**Formation energy, mean nearest-neighbour distance and density for a set of crystals of space group C2/m**

This table contains formation energy, mean nearest-neighbour distance and density of 13 crystals of space group C2/m. The values come from PET-OMAD-S calculations run in UPET 0.3.1. The column for mean atomic mass is computed from the formula alone.

| crystal | formation energy (eV/atom) | mean nearest-neighbour distance (Å) | mean atomic mass (u) | density (g/cm³) |
|---|---|---|---|---|
| CaMg2C3N6 | −0.7720 | 1.49 | 17.40 | 2.44 |
| Ca2HgC3N6 | −0.4931 | 1.53 | 33.40 | 3.94 |
| MgBe2PN | −0.5924 | 1.95 | 17.46 | 2.70 |
| Li2TaSbN4 | −0.5455 | 2.14 | 46.58 | 7.22 |
| Sc4AlN5 | −1.8964 | 2.17 | 27.68 | 4.34 |
| Zr2HfTi3N6 | −1.9052 | 2.18 | 49.05 | 7.70 |
| HfTaC2 | −0.9001 | 2.24 | 95.87 | 13.84 |
| YSc2In3N6 | −0.8696 | 2.26 | 50.61 | 6.75 |
| TaAsP | −0.6371 | 2.53 | 95.62 | 9.51 |
| Na2LiY3S6 | −1.9001 | 2.74 | 42.67 | 3.31 |
| BaSrAl8 | −0.2149 | 2.81 | 44.08 | 3.28 |
| AgAu3Pd2 | −0.0674 | 2.81 | 151.94 | 15.76 |
| Tl2BiSbS4 | −0.3863 | 2.86 | 108.47 | 7.09 |

Where the mean atomic mass is higher, the mean nearest-neighbour distance is usually larger too. Compared with BaSrAl8, HfTaC2 has a higher mean atomic mass (95.87 u against 44.08 u) but a smaller mean nearest-neighbour distance (2.24 Å against 2.81 Å), contrary to the tendency. Tl2BiSbS4 has the largest mean nearest-neighbour distance, at 2.86 Å. CaMg2C3N6 has the smallest, at 1.49 Å.

Some of these crystals exist only on paper, and calculations of this kind cannot show whether all of them can be made.